Formation energy and volume per atom for a set of crystals of space group I-4m2

Here we list formation energy and volume per atom for 17 crystals of space group I-4m2. The calculations used PBEsol and were run in VASP. Mean atomic mass comes from the chemical formula, not from the calculations.

```
crystal      formation energy (eV/atom)  mean atomic mass (u)  volume per atom (Å³)
Hg5TeSe2S2                        −0.17                   135                 28.60
W4SN                               0.35                   130                 13.61
MgHg4Se5                          −0.40                   122                 28.42
MgHg4S5                           −0.42                    99                 24.87
ZnCd2Te2S                         −0.44                    96                 28.81
In2AgAsSe2                        −0.30                    95                 27.67
InGeSbSe4                         −0.25                    89                 24.81
MgGaIn2                           −0.05                    81                 22.00
Zn2BeSe3                          −0.69                    63                 20.51
CoNi2Ru3Si3                        0.01                    63                 13.48
Ga5SbP4                           −0.31                    59                 21.60
Si2PbC3                            0.44                    50                 12.54
TiWO4                             −2.49                    49                 10.84
CaNiCuP2                          −0.79                    45                 14.35
HfTiSiSnO8                        −2.67                    42                 11.30
Li2FeCuO4                         −1.42                    25                  8.41
Si7C3                              0.74                    23                 14.50
```

Crystals with a larger volume per atom mostly have a higher mean atomic mass as well. There are exceptions. Compare InGeSbSe4 and W4SN. InGeSbSe4 has the larger volume per atom, 24.81 Å³ against 13.61 Å³. But its mean atomic mass is lower, 89 u against 130 u. W4SN and CoNi2Ru3Si3 have nearly the same volume per atom (13.61 Å³ and 13.48 Å³). Their mean atomic mass differs clearly: 130 u against 63 u.